Results for point defects in crystals that contain indium: maximum atomic spin moment, maximum gap near the Fermi level and substitution energy

The table below lists the maximum atomic spin moment, maximum gap near the Fermi level and substitution energy of 10 point defects in crystals that contain indium, calculated with r2SCAN in VASP.

```
crystal    crystal structure                            defect  max. spin moment of an atom (μB)  max. gap near the Fermi level (eV)  substitution energy (eV)
InP              zinc blende        Hf-doped, cell of 32 atoms                             0.382                                1.32                      0.24
InBiO3                   R3c        Ge-doped, cell of 40 atoms                             0.351                                1.80                      1.08
InN                 wurtzite        Mn-doped, cell of 36 atoms                             3.653                                0.36                      0.28
In2Si2O7               Fd-3m        Cd-doped, cell of 44 atoms                             0.100                                2.68                      2.68
In2O3                   R-3c        Hg-doped, cell of 30 atoms                             0.138                                0.86                      5.21
GaInN2                    Cm         C-doped, cell of 36 atoms                             0.308                                0.44                      3.21
In2Se3                     –  P-doped, sheet, cell of 30 atoms                             0.295                                0.75                      2.20
InSb             zinc blende        Gd-doped, cell of 32 atoms                             6.851                                0.26                     -0.57
NbInO4                  P2/c        Cd-doped, cell of 24 atoms                             0.142                                3.67                      3.40
AlGa2InO6                 R3        Cd-doped, cell of 40 atoms                             0.127                                2.71                      7.62
```

In terms of maximum atomic spin moment, the extremes are Gd-doped InSb (6.851 μB) and Cd-doped In2Si2O7 (0.100 μB). The maximum atomic spin moment and the substitution energy broadly move in opposite directions: crystals with a larger maximum atomic spin moment mostly show a lower substitution energy. Hg-doped In2O3 and Cd-doped In2Si2O7 go against this tendency. Hg-doped In2O3 has the larger maximum atomic spin moment (0.138 μB against 0.100 μB), yet its substitution energy is higher (5.21 eV against 2.68 eV). The 5 crystals that contain oxygen have a mean maximum atomic spin moment of 0.172 μB, compared with 2.298 μB for the rest.

Each defect is neutral, and its energy assumes that atoms are exchanged with the pure elements.